I ran PBE+D4 calculations in the unnamed code for 6 crystals that contain nitrogen. The table gives their band gap and volume per atom. The mean atomic mass is not a result of the calculations. It follows from the formula.

```json
[
  {"crystal": "BN", "structure": "zinc blende", "mean atomic mass (u)": 12, "band gap (eV)": 4.48, "volume per atom (Å³)": 5.87},
  {"crystal": "BN", "structure": "wurtzite", "mean atomic mass (u)": 12, "band gap (eV)": 5.20, "volume per atom (Å³)": 5.88},
  {"crystal": "VN", "structure": "rock salt", "mean atomic mass (u)": 32, "band gap (eV)": 0.00, "volume per atom (Å³)": 8.49},
  {"crystal": "BN", "structure": "P6_3/mmc", "mean atomic mass (u)": 12, "band gap (eV)": 4.25, "volume per atom (Å³)": 8.92},
  {"crystal": "AlN", "structure": "zinc blende", "mean atomic mass (u)": 20, "band gap (eV)": 3.33, "volume per atom (Å³)": 10.42},
  {"crystal": "Lu2BiN2", "structure": "I4/mmm", "mean atomic mass (u)": 117, "band gap (eV)": 0.00, "volume per atom (Å³)": 18.59}
]
```

Crystals with a higher mean atomic mass mostly have a larger volume per atom as well. It is a tendency, not a strict rule. Against this, VN has a higher mean atomic mass than BN (P6_3/mmc) (32 u against 12 u). Its volume per atom, 8.49 Å³, is smaller than that of BN (P6_3/mmc), 8.92 Å³. 3 crystals in the table contain boron. Their mean volume per atom is 6.89 Å³, against 12.50 Å³ for the others.